This section reports calculated elastic constant C33 and volume per atom for 9 crystals of four elements. All values come from GFN1-xTB calculations carried out in tblite.

<table>
<tr><th>crystal</th><th>C33 (GPa)</th><th>volume per atom (Å³)</th></tr>
<tr><td>W2Mo2SeS7 (P3m1)</td><td>82.6</td><td>17.495</td></tr>
<tr><td>Al4As2PN (I-4)</td><td>97.8</td><td>18.625</td></tr>
<tr><td>Si3Ge3PbC (P3m1)</td><td>157.1</td><td>21.607</td></tr>
<tr><td>AlGa5As4P2 (R3)</td><td>127.5</td><td>23.062</td></tr>
<tr><td>AlGa4As4P (R3m)</td><td>111.5</td><td>23.201</td></tr>
<tr><td>Al2Ga4SbAs5 (P3m1)</td><td>122.2</td><td>24.061</td></tr>
<tr><td>Ga2InAs2P (I-4m2)</td><td>92.0</td><td>24.177</td></tr>
<tr><td>AlGa3SbAs3 (P3m1)</td><td>122.6</td><td>24.534</td></tr>
<tr><td>Ga2In5As3P4 (R3m)</td><td>115.9</td><td>25.504</td></tr>
</table>

In this table the elastic constant C33 and the volume per atom vary without any obvious connection to one another.